The table below lists the degree of spin polarisation near the Fermi level, volume per atom and maximum atomic spin moment of 9 crystals that contain iron, all calculated with LDA in VASP 6.6.1.

```
crystal               degree of spin polarisation (%)  volume per atom (Å³)  max. spin moment of an atom (μB)
FeHSe2 (Pnnm)                                       9                  13.3                             0.552
Fe7Ni (C2/m)                                        9                  10.4                             1.973
AlFeBi2O6 (I4/m)                                   98                  10.4                             0.860
MnFeCo3Pt3 (Pmmm)                                  18                  12.1                             2.713
Fe2Ni2Pd3Ir (Pmmm)                                 27                  12.5                             2.841
FeHS2 (Pnnm)                                       14                  11.1                             0.435
Fe2Ni2Pd5Si (P4/mmm)                               62                  12.7                             2.746
Cr3Fe2 (C2/m)                                      14                  10.6                             1.445
ScFe2BiO6 (R3)                                     79                  10.6                             3.367
```

Sorting the crystals by volume per atom gives no clear ordering of the degree of spin polarisation near the Fermi level.